Maximum gap near the Fermi level, change in volume per atom and distance to the site's neighbours across point defects in crystals that contain zinc

The table below lists maximum gap near the Fermi level, change in volume per atom and distance to the site's neighbours for 8 point defects in crystals that contain zinc. All values are calculated, using PBE in VASP 6.6.1.

```
crystal     crystal structure                      defect  max. gap near the Fermi level (eV)  change in volume (%)  mean distance to neighbours (Å)
Mg3Zn2CdO6               P3m1  In-doped, cell of 36 atoms                                0.37                  2.33                             2.13
ZnSiO3                    R32   B-doped, cell of 40 atoms                                2.82                  1.56                             2.11
MgZn2CdS4                 R3m  Al-doped, cell of 32 atoms                                1.57                  1.25                             2.33
MgZn3O4                  P3m1                    5.56% Al                                0.79                 -0.03                             1.81
Zn3CdSe2S2               P3m1   P-doped, cell of 32 atoms                                0.97                 -0.04                             2.34
ZnCr2O4              I4_1/amd   N-doped, cell of 28 atoms                                0.96                 -0.35                             1.95
Y4MgZnSe8               F-43m   S-doped, cell of 28 atoms                                0.70                 -0.87                             2.69
ZnSnO3                   C2/m                      25% Ga                                1.79                 -2.38                             2.05
```

Sorting by maximum gap near the Fermi level doesn't put the distances to the site's neighbours in any clear order. Group the crystals by whether they contain magnesium. The 4 that do have a mean maximum gap near the Fermi level of 0.86 eV. The others come to 1.64 eV.